Computed values for crystals of space group Pm-3m: shear modulus, density and longitudinal speed of sound

Below are the shear modulus, density and longitudinal speed of sound of 10 crystals of space group Pm-3m. None of these numbers comes from experiment. They were all calculated in UPET 0.3.1 at the PET-OMAD-S level.

| crystal | shear modulus (GPa) | density (g/cm³) | longitudinal speed of sound (km/s) |
|---|---|---|---|
| RbAg3Cl4 | 10.12 | 4.87 | 3.2 |
| La4AsP3 | 17.72 | 5.46 | 3.9 |
| Pb4Se3S | 22.60 | 8.20 | 3.1 |
| MgPb3Se4 | 25.55 | 7.45 | 3.4 |
| La3YS4 | 29.82 | 5.61 | 4.5 |
| Sr3PbS4 | 30.10 | 4.70 | 4.4 |
| Y4Se3S | 30.17 | 5.82 | 4.6 |
| Sc4Sb3As | 38.69 | 5.51 | 4.8 |
| Ca3ZnO4 | 75.91 | 4.10 | 7.3 |
| CaZn3O4 | 83.43 | 5.83 | 6.8 |

For CaZn3O4 the shear modulus is 83.43 GPa. No crystal in the table goes above that. For RbAg3Cl4 it is 10.12 GPa, and none goes below. There is a trend here. As the shear modulus goes up, the longitudinal speed of sound tends to go up too. Expect some exceptions. The trend does not hold for every pair. Compare Pb4Se3S with RbAg3Cl4. The shear modulus of Pb4Se3S is 22.60 GPa, that of RbAg3Cl4 is 10.12 GPa. But the longitudinal speed of sound of Pb4Se3S is lower, at 3.1 km/s against 3.2 km/s.